### Crystals that contain tantalum: mean nearest-neighbour distance and density of states near the Fermi level

VASP 6.6.1 calculations with BEEF-vdW gave the mean nearest-neighbour distance and density of states near the Fermi level of the 6 crystals that contain tantalum set out in the table. No calculation was needed for the mean atomic mass, which is fixed by the formula.

```
crystal            mean atomic mass (u)  mean nearest-neighbour distance (Å)  DOS within 0.2 eV of the Fermi level (states/eV per atom)
TaAlCu (Imma)                        90                                2.622                                                        0.6
TaNbVN3 (P-6)                        61                                2.065                                                        0.3
HfTaVN3 (P-6)                        75                                2.110                                                        0.3
ZrTaAlC (P6_3mc)                     78                                2.390                                                        0.3
Ta3Co2Cu (P4/mmm)                   121                                2.687                                                        1.1
Ta3Pd2 (I4/mmm)                     151                                2.773                                                        0.7
```

On the whole, crystals with a higher density of states near the Fermi level also have a larger mean nearest-neighbour distance. The tendency is not without exceptions. Compare Ta3Co2Cu and Ta3Pd2. Although Ta3Co2Cu has the higher density of states near the Fermi level (1.1 states/eV per atom, with 0.7 states/eV per atom for Ta3Pd2), its mean nearest-neighbour distance is smaller, at 2.687 Å against 2.773 Å.